Net spin moment per atom and mean nearest-neighbour distance of films with (111) faces

Each row is one of 6 films with (111) faces. The columns give net spin moment per atom and mean nearest-neighbour distance. Every value was calculated with PBEsol, using GPAW 26.7.0.

<table>
<tr><th>crystal</th><th>crystal structure</th><th>film</th><th>net moment per atom (μB)</th><th>mean nearest-neighbour distance (Å)</th></tr>
<tr><td>Fe(111)</td><td>bcc</td><td>10.5 Å</td><td>2.26</td><td>2.37</td></tr>
<tr><td>CoAg(111)</td><td>–</td><td>8 Å, Ag at the surface</td><td>0.83</td><td>2.41</td></tr>
<tr><td>MnNi3(111)</td><td>Cu3Au type</td><td>4.0 Å</td><td>1.37</td><td>2.42</td></tr>
<tr><td>Co2Ni3(111)</td><td>–</td><td>10 Å, Co at the surface</td><td>1.06</td><td>2.43</td></tr>
<tr><td>Ni(111)</td><td>–</td><td>10 Å, Ni at the surface</td><td>0.65</td><td>2.43</td></tr>
<tr><td>Co3Mo(111)</td><td>Cu3Au type</td><td>6.1 Å</td><td>0.37</td><td>2.47</td></tr>
</table>

For mean nearest-neighbour distance, Co3Mo(111) leads with 2.47 Å. Fe(111) comes last with 2.37 Å. The trend is negative. A larger net spin moment per atom usually comes with a smaller mean nearest-neighbour distance. Not every pair fits. For MnNi3(111), the net spin moment per atom is 1.37 μB, larger than the 0.83 μB of CoAg(111). Its mean nearest-neighbour distance of 2.42 Å is larger than the 2.41 Å of CoAg(111).